For 12 crystals of four elements, the table shows Young's modulus and formation energy. These are results of MACE-MPA-0 calculations run in MACE 0.3.16.

```
crystal,structure,Young's modulus (GPa),formation energy (eV/atom)
Si3GePb2C6,P31m,211.3,0.54
Si4GeSnC2,Pm,109.3,0.33
MnFe2PtGe2,P3m1,65.1,-0.16
In2CdGeP4,I-42m,68.1,-0.16
FeCo2WP2,Pmc2_1,256.9,-0.49
YAlCo3Si,P6/mmm,189.4,-0.56
BaSrAu4O8,I-4,93.2,-1.20
LiGeNO,Pca2_1,141.4,-1.26
Zn2GaAgO4,P2/m,92.7,-1.30
Sc8GaInN10,P-1,317.1,-1.52
KInP2O7,C2,33.5,-2.29
Ba3ZrHfO7,I4mm,166.2,-3.33
```

Si3GePb2C6 has the highest formation energy in the table, at 0.54 eV/atom, and Ba3ZrHfO7 the lowest, at -3.33 eV/atom. There is no clear relation between the formation energy and the Young's modulus in this table. Taking the 5 crystals that contain oxygen, the formation energy averages -1.88 eV/atom, against -0.29 eV/atom for the remainder. Some of these crystals exist only on paper. Calculations of this sort do not show whether they can all be made.